**Computed band gaps across crystals that contain zirconium**

Calculations with PW91 in GPAW give the band gaps shown here. The set holds 15 crystals that contain zirconium. Structure relaxation was done separately, with PBE. The mean atomic mass is not a calculated result. It follows from the formula. Band gaps calculated with PW91 are usually smaller than measured ones.

```
crystal     structure  mean atomic mass (u)  band gap (eV)
ZrSiO4       I4_1/amd                  30.6           4.58
ZrHfTi2O8        C222                  41.1           2.22
Zr2HfTiO8         P-1                  44.7           2.34
ZrHfGe2O8         I-4                  45.2           3.77
NaZrTiBiO6         Cm                  46.7           3.10
KZr2BiO6       P4/mmm                  52.7           2.02
ZrHfTi2N4        Pmmm                  52.7           0.00
SrZrTiPbO6       Pmm2                  53.0           2.28
CsZrCl3      P6_3/mmc                  66.1           0.00
ZrTiSe4        P2_1/m                  75.8           0.34
ZrHfPb2O6         R3m                  78.0           3.04
ZrHf2MoSi4       Pmmm                  82.1           0.00
ZrWC             P3m1                  95.7           0.00
ZrAu4S4         I-42m                 111.9           0.00
ZrAu2PbSe4       Imm2                 126.0           0.00
```

Group the crystals by whether they contain oxygen. There are 8 that do, with a mean band gap of 2.92 eV. The others have a mean of 0.05 eV. Band gap and mean atomic mass tend to move in opposite directions. Where the band gap is larger, the mean atomic mass is mostly lower. One exception is ZrHfPb2O6 compared with ZrHfTi2N4. The band gap of ZrHfPb2O6 is larger (3.04 eV against 0.00 eV). Its mean atomic mass, 78.0 u, is still higher than the 52.7 u of ZrHfTi2N4.